A table of films with (001) faces and their maximum atomic spin moment, electron affinity and ionisation energy

Here we look at 7 films with (001) faces. For each one, the table gives the maximum atomic spin moment, electron affinity and ionisation energy, calculated with r2SCAN using VASP 6.6.1. Before these calculations, the crystal structures had been relaxed with a different method, PBEsol.

| crystal | crystal structure | film | max. spin moment of an atom (μB) | electron affinity (eV) | ionisation energy (eV) |
|---|---|---|---|---|---|
| CrO2(001) | – | 7 Å, O at the surface | 2.773 | 6.303 | 6.41 |
| Ba2CuP2Se2O6(001) | – | 13 Å, Se at the surface | 0.495 | 6.109 | 6.13 |
| NiWO4(001) | P2/c | 9.8 Å | 1.657 | 5.372 | 6.89 |
| VO2(001) | rutile | 4.2 Å | 0.881 | 4.973 | 5.11 |
| RbFeS2(001) | C2/c | 9.5 Å | 2.207 | 4.589 | 4.78 |
| MnWO4(001) | P2/c | 7.5 Å | 4.483 | 4.272 | 5.59 |
| Ba2CuP2O8(001) | – | 13 Å, O at the surface | 0.666 | 4.219 | 5.58 |

Knowing the ionisation energy of a crystal here does not tell you much about its maximum atomic spin moment.